## Calculated band gap, surface energy, ionisation energy and electron affinity for films with (110) faces

This table covers 15 films with (110) faces. Their band gap, surface energy, ionisation energy and electron affinity come from PBEsol calculations run in GPAW.

| crystal | crystal structure | film | band gap (eV) | surface energy (J/m²) | ionisation energy (eV) | electron affinity (eV) |
|---|---|---|---|---|---|---|
| NaLiCl2(110) | P4/mmm | 13.4 Å | 5.3 | 0.1 | 6.702 | 1.365 |
| LiAgCl2(110) | P4/mmm | 13.3 Å | 1.1 | 0.2 | 4.838 | 3.706 |
| TlBr(110) | rock salt | 18.6 Å | 2.1 | 0.2 | 5.217 | 3.112 |
| Na4H3F(110) | P4/mmm | 11.8 Å | 3.5 | 0.2 | 4.264 | 0.796 |
| PbS(110) | rock salt | 12.5 Å | 1.0 | 0.4 | 4.510 | 3.558 |
| LiCl(110) | rock salt | 5.4 Å | 4.6 | 0.4 | 6.310 | 1.676 |
| MgCdSe2(110) | I-42d | 17.0 Å | 1.8 | 0.4 | 6.034 | 4.264 |
| SnS2(110) | I-42d | 8.1 Å | 1.6 | 0.6 | 6.504 | 4.914 |
| GaInS3(110) | C2/m | 11.0 Å | 0.3 | 0.6 | 5.638 | 5.333 |
| MgSiAs2(110) | I-42d | 12.6 Å | 0.9 | 0.7 | 5.270 | 4.329 |
| AlAs(110) | zinc blende | 6.1 Å | 0.2 | 0.9 | 5.375 | 5.149 |
| GaP(110) | zinc blende | 13.5 Å | 0.9 | 0.9 | 5.298 | 4.396 |
| ZnO(110) | zinc blende | 6.4 Å | 1.3 | 1.0 | 6.025 | 4.688 |
| SnO2(110) | I4_1/amd | 4.3 Å | 1.3 | 1.5 | 6.427 | 5.106 |
| InAlN2(110) | I-42d | 10.0 Å | 1.0 | 1.9 | 5.391 | 4.366 |

In most pairs, the crystal with the higher surface energy also has the larger electron affinity. Compare InAlN2(110) with GaInS3(110): the surface energy is 1.9 J/m² against 0.6 J/m², while the electron affinity is 4.366 eV against 5.333 eV, so InAlN2(110) has the smaller electron affinity despite the higher surface energy. LiCl(110) and LiAgCl2(110) form a further exception. The surface energy of LiCl(110), 0.4 J/m², is higher than the 0.2 J/m² of LiAgCl2(110), but its electron affinity, 1.676 eV, is smaller than the 3.706 eV of LiAgCl2(110).